**Films with (11-20) faces that contain oxygen: ionisation energy and electron affinity**

For this table I ran GPAW with WC on 8 films with (11-20) faces that contain oxygen and took their ionisation energy and electron affinity from the output. The crystal structures I started from were relaxed with PBEsol.

| crystal | crystal structure | film | ionisation energy (eV) | electron affinity (eV) |
|---|---|---|---|---|
| KBrO3(11-20) | R3m | 11.8 Å | 6.52 | 2.522 |
| Y6Sc3Al3S4O14(11-20) | – | 8 Å, S at the surface | 7.19 | 4.103 |
| Ga2CO(11-20) | P3m1 | 6.6 Å | 5.20 | 5.185 |
| MgZnO2(11-20) | P3m1 | 9.8 Å | 5.76 | 3.674 |
| LiGaO2(11-20) | R-3m | 4.4 Å | 5.47 | 3.429 |
| Y2ScAlO6(11-20) | – | 8 Å, O at the surface | 6.08 | 2.343 |
| Y6Sc3Al3Se4O14(11-20) | – | 8 Å, Se at the surface | 6.74 | 4.236 |
| AlGaO3(11-20) | R3c | 7.3 Å | 7.10 | 4.822 |

The spread in electron affinity is set by Ga2CO(11-20), at 5.185 eV, and Y2ScAlO6(11-20), at 2.343 eV. I can't find any clear relation between ionisation energy and electron affinity in this table. I averaged the electron affinity separately: 4.479 eV for the 3 crystals that contain gallium, and 3.376 eV for the rest.